**Elastic constant C44, volume per atom and elastic constant C33 in a set of crystals that contain zinc**

The table below lists the elastic constant C44, volume per atom and elastic constant C33 of 14 crystals that contain zinc, all calculated with SevenNet-0 in SevenNet.

```
crystal,C44 (GPa),volume per atom (Å³),C33 (GPa)
Mg6ZnO7 (I4/mmm),99.5,9.7,235.54
HfZn2SnO6 (R3),67.0,11.8,232.06
Ca2ZnCdO4 (P4/mmm),60.7,13.1,196.12
Zn2PdPt (P4/mmm),39.4,14.6,142.01
Zn5HgO6 (P3m1),22.3,13.2,208.37
Zn4CuRu (P6/mmm),19.9,13.8,146.75
MgZn2Cd3O6 (P3m1),19.8,14.6,166.72
Mg4Zn4Se3S5 (R3m),19.4,23.0,101.81
MgZn2Cd3Se2S4 (P3m1),13.3,24.9,91.92
Zn2TeSe (P3m1),11.5,26.6,83.29
ZnSiSb2 (P3m1),8.1,28.5,84.53
Zn3Al (P6_3/mmc),8.0,15.7,48.25
Zn5PbSe6 (P3m1),7.5,25.7,90.97
Mg6ZnSn (P4/mmm),6.3,21.6,54.19
```

In general, the elastic constant C33 and the elastic constant C44 go up together, although not in every case. This does not hold for MgZn2Cd3O6 and Zn2PdPt, though: the elastic constant C33 of MgZn2Cd3O6 is higher (166.72 GPa compared with 142.01 GPa), yet its elastic constant C44 is lower than that of Zn2PdPt (19.8 GPa compared with 39.4 GPa). Likewise, for Zn5PbSe6 and Zn2TeSe the elastic constant C33 is higher for Zn5PbSe6 (90.97 GPa against 83.29 GPa), but the elastic constant C44 does not go along with it: 7.5 GPa for Zn5PbSe6 is lower than 11.5 GPa for Zn2TeSe. The elastic constant C33 ranges from 48.25 GPa for Zn3Al up to 235.54 GPa for Mg6ZnO7. The 5 crystals that contain oxygen have a mean elastic constant C33 of 207.76 GPa, compared with 93.75 GPa for the others.